Point defects in crystals that contain phosphorus: calculated maximum shift of a host atom and outward shift of the neighbours

Listed below are the maximum shift of a host atom and outward shift of the neighbours of 16 point defects in crystals that contain phosphorus. All values were calculated at the LDA level, with VASP used throughout.

```
crystal     crystal structure                                                               defect  max. shift of a host atom (Å)  mean outward shift of neighbours (Å)
In5SbAs2P2                R3m                           In vacancy (site 5 of 5), cell of 29 atoms                            0.6                                 −0.55
AlGaInSb2P             C222_1                                         Ga vacancy, cell of 23 atoms                            0.4                                 −0.39
Ga3AsP2                 I-4m2                                         As vacancy, cell of 29 atoms                            0.4                                 −0.37
In3AsP2                  P3m1                           In vacancy (site 4 of 6), cell of 35 atoms                            0.6                                 −0.34
In2AsP                   Pmm2  As vacancy, +1% biaxial strain in the (100) plane, cell of 31 atoms                            0.5                                 −0.33
Al6As5P                  P3m1                           Al vacancy (site 1 of 6), cell of 35 atoms                            0.3                                 −0.28
Al2AsP                   P3m1                           As vacancy (site 2 of 3), cell of 47 atoms                            0.4                                 −0.23
NaSnP                  P6_3mc                                   P-on-Sn antisite, cell of 24 atoms                            0.2                                 −0.20
GaP                  wurtzite                                          P vacancy, cell of 35 atoms                            0.3                                 −0.19
Ga6Sb5P                    Cm                    Ga-on-Sb antisite (site 5 of 5), cell of 24 atoms                            0.2                                 −0.17
B2PN                      R3m                                    B-on-P antisite, cell of 28 atoms                            0.2                                 −0.15
BP                   wurtzite                                          B vacancy, cell of 35 atoms                            0.0                                  0.00
Ga5InSbP5                P3m1                     P-on-Ga antisite (site 4 of 5), cell of 36 atoms                            0.1                                  0.05
AlIn2AsP2               P-3m1                                         Al vacancy, cell of 23 atoms                            0.1                                  0.08
Ga3SbAsP                 P3m1           As-on-Ga antisite (next to 3 P and 1 Sb), cell of 24 atoms                            0.1                                  0.10
In2SbP                  P-4m2                                   In-on-P antisite, cell of 32 atoms                            0.2                                  0.16
```

The extremes of the outward shift of the neighbours are given by the In-on-P antisite in In2SbP with 0.16 Å at the upper end and by the In vacancy in In5SbAs2P2 with −0.55 Å at the lower end. A larger maximum shift of a host atom is, in most cases, accompanied by a smaller outward shift of the neighbours. A departure from this tendency is seen for the In-on-P antisite in In2SbP and the B vacancy in BP. Although the maximum shift of a host atom of the In-on-P antisite in In2SbP (0.2 Å) is larger than that of the B vacancy in BP (0.0 Å), its outward shift of the neighbours is larger, at 0.16 Å against 0.00 Å.